We calculated the minimum direct gaps of 10 crystals with the rock-salt structure with LDA (VWN), running the calculations in FLEUR. The table gathers the results. The geometry of each crystal comes from an earlier relaxation with r2SCAN, a separate method. One column needs no calculation at all: the mean atomic mass comes straight from the formula.

| crystal | minimum direct gap (eV) | mean atomic mass (u) |
|---|---|---|
| LiF | 9.080 | 13.0 |
| MgO | 4.666 | 20.2 |
| AlN | 5.741 | 20.5 |
| ZnO | 2.315 | 40.7 |
| MgSe | 2.306 | 51.6 |
| SrO | 3.247 | 51.8 |
| GeTe | 0.352 | 100.1 |
| CsI | 3.550 | 129.9 |
| PbSe | 0.272 | 143.1 |
| PbTe | 0.715 | 167.4 |

Of all the crystals listed, LiF has the largest minimum direct gap and PbSe the smallest minimum direct gap, with 9.080 eV and 0.272 eV. As a rough rule, crystals with a higher mean atomic mass tend to have a smaller minimum direct gap. Not every pair follows this rule. CsI has a higher mean atomic mass than MgSe (129.9 u against 51.6 u), yet its minimum direct gap is larger: 3.550 eV against 2.306 eV.